For 9 crystals that contain oxygen, the table gives the minimum direct gap and formation energy that SIESTA yields at the RPBE level.

```
crystal     structure  minimum direct gap (eV)  formation energy (eV/atom)
K2TaNbO6       P4/mmm                     1.82                     −2.5892
Li2TaNbO6          R3                     3.46                     −2.5679
HfWO5          Pmn2_1                     1.04                     −2.5245
La3Ti2N3O4       Immm                     1.08                     −2.4809
ZnAl4CdO8       F-43m                     3.11                     −2.3730
RbLaSn2O6      P4/mmm                     0.94                     −1.9995
MgZnO2         Pmc2_1                     2.10                     −1.9820
ZrSnPb2O6        P4mm                     2.29                     −1.8890
GaInO3            R32                     1.34                     −1.5785
```

The formation energy does not follow the minimum direct gap in any clear way here. Of all entries, Li2TaNbO6 has the largest minimum direct gap, at 3.46 eV, and RbLaSn2O6 has the smallest, at 0.94 eV.